**Calculated change in volume per atom, substitution energy and distance to the site's neighbours of indium-doped crystals**

For 14 indium-doped crystals, the change in volume per atom, substitution energy and distance to the site's neighbours were calculated with PET-OMAD-S using UPET 0.3.1, and the results are collected below.

| crystal | crystal structure | defect | change in volume (%) | substitution energy (eV) | mean distance to neighbours (Å) |
|---|---|---|---|---|---|
| ZrAg | P4/nmm | In-doped, cell of 32 atoms | 0.857 | 0.03 | 3.13 |
| MgZn2 | P6_3/mmc | In-doped, cell of 36 atoms | 0.817 | 0.56 | 3.07 |
| Au | fcc | In-doped, cell of 27 atoms | 0.743 | −0.55 | 2.89 |
| CdTe | zinc blende | In-doped, cell of 32 atoms | 0.538 | 0.37 | 2.82 |
| PdPtGe | Pm | In-doped, cell of 27 atoms | 1.559 | 0.40 | 2.73 |
| NiPdSi2 | P2_1/m | In-doped, cell of 32 atoms | 2.628 | 3.03 | 2.71 |
| CaPt2 | cubic Laves | In-doped, cell of 24 atoms | 1.730 | 0.36 | 2.69 |
| SnSeS | I4_1md | In-doped, cell of 24 atoms | −0.023 | 0.39 | 2.69 |
| AlNi | CsCl type | In-doped, cell of 32 atoms | 1.824 | 1.43 | 2.58 |
| SiGe3 | Pmn2_1 | In-doped, cell of 32 atoms | 1.817 | 0.59 | 2.57 |
| MoC | NiAs type | In-doped, cell of 36 atoms | 1.562 | 4.19 | 2.31 |
| Si3GeSnC3 | P3m1 | In-doped, cell of 32 atoms | 2.539 | 0.62 | 2.21 |
| MgZnO2 | Ama2 | In-doped, cell of 32 atoms | 2.538 | 1.14 | 2.10 |
| ZnGeO3 | R3c | In-doped, cell of 40 atoms | 1.759 | 0.63 | 2.07 |

The largest distance to the site's neighbours in the table belongs to In-doped ZrAg (3.13 Å), the smallest distance to the site's neighbours to In-doped ZnGeO3 (2.07 Å). Across the table, a larger distance to the site's neighbours generally occurs with a lower substitution energy. Compared with In-doped CaPt2, In-doped MgZn2 has a larger distance to the site's neighbours (3.07 Å versus 2.69 Å) and yet a higher substitution energy (0.56 eV versus 0.36 eV). The comparison of In-doped NiPdSi2 with In-doped SiGe3 also runs against the tendency. In-doped NiPdSi2 has a larger distance to the site's neighbours, 2.71 Å compared with 2.57 Å, while its substitution energy, 3.03 eV, is higher than that of In-doped SiGe3, 0.59 eV. Averaged over the 4 crystals that contain germanium, the distance to the site's neighbours is 2.40 Å, against 2.70 Å for the rest. For In-doped NiPdSi2 and In-doped CaPt2, the distance to the site's neighbours is almost the same, 2.71 Å and 2.69 Å, whereas the substitution energy is clearly different, 3.03 eV and 0.36 eV. Defect energies are for neutral defects, with atoms exchanged with the pure elements.